Outward shift of the neighbours and maximum shift of a host atom across germanium vacancies in crystals that contain germanium

We run Tersoff calculations in LAMMPS 22 Jul 2025 on 18 germanium vacancies in crystals that contain germanium and collect their outward shift of the neighbours and maximum shift of a host atom in the table below.

| crystal | crystal structure | defect | mean outward shift of neighbours (Å) | max. shift of a host atom (Å) |
|---|---|---|---|---|
| SiGe5 | Imm2 | Ge vacancy (next to 2 Ge and 2 Si), cell of 29 atoms | 0.15 | 0.20 |
| Si3Ge | P3m1 | Ge vacancy (site 1 of 3), cell of 47 atoms | 0.15 | 0.23 |
| Si5Ge | I-4m2 | Ge vacancy, cell of 29 atoms | -0.46 | 0.58 |
| SiGe3 | P3m1 | Ge vacancy (site 6 of 9), cell of 47 atoms | 0.10 | 0.19 |
| Ge | P4_32_12 | Ge vacancy (site 1 of 2), cell of 23 atoms | 0.46 | 0.91 |
| Si11Ge3 | Cm | Ge vacancy (site 1 of 3), cell of 55 atoms | 0.18 | 0.23 |
| Si7Ge | I-42m | Ge vacancy, cell of 31 atoms | 0.19 | 0.19 |
| SiGe2 | P3m1 | Ge vacancy (site 2 of 8), cell of 35 atoms | 0.23 | 0.25 |
| Si5Ge2 | Cm | Ge vacancy (site 3 of 4), cell of 41 atoms | -0.56 | 1.87 |
| Si3Ge5 | P-42m | Ge vacancy (next to 1 Ge and 3 Si), −1% biaxial strain in the (001) plane, cell of 31 atoms | -0.14 | 0.65 |
| SiGe11 | Cm | Ge vacancy (site 5 of 11), cell of 23 atoms | 0.13 | 0.17 |
| Si9Ge | I-4 | Ge vacancy, cell of 39 atoms | 0.21 | 0.21 |
| SiGe | Pm | Ge vacancy (site 3 of 4), cell of 31 atoms | 0.14 | 0.25 |
| SiGe15 | Pm | Ge vacancy (site 15 of 15), cell of 31 atoms | 0.09 | 0.11 |
| Si2Ge | Cm | Ge vacancy (site 4 of 4), cell of 35 atoms | 0.18 | 0.23 |
| Si3Ge2 | R-3m | Ge vacancy (next to 4 Ge), cell of 29 atoms | 0.07 | 0.10 |
| SiGe7 | P-4m2 | Ge vacancy (site 1 of 4), cell of 31 atoms | 0.14 | 0.17 |
| SiGe9 | R3m | Ge vacancy (site 4 of 9), cell of 29 atoms | 0.14 | 0.20 |

The Ge vacancy in Ge has the largest outward shift of the neighbours in the table, 0.46 Å, and the Ge vacancy in Si5Ge2 has the smallest, -0.56 Å. In this table, outward shift of the neighbours and maximum shift of a host atom don't track each other in any clear way.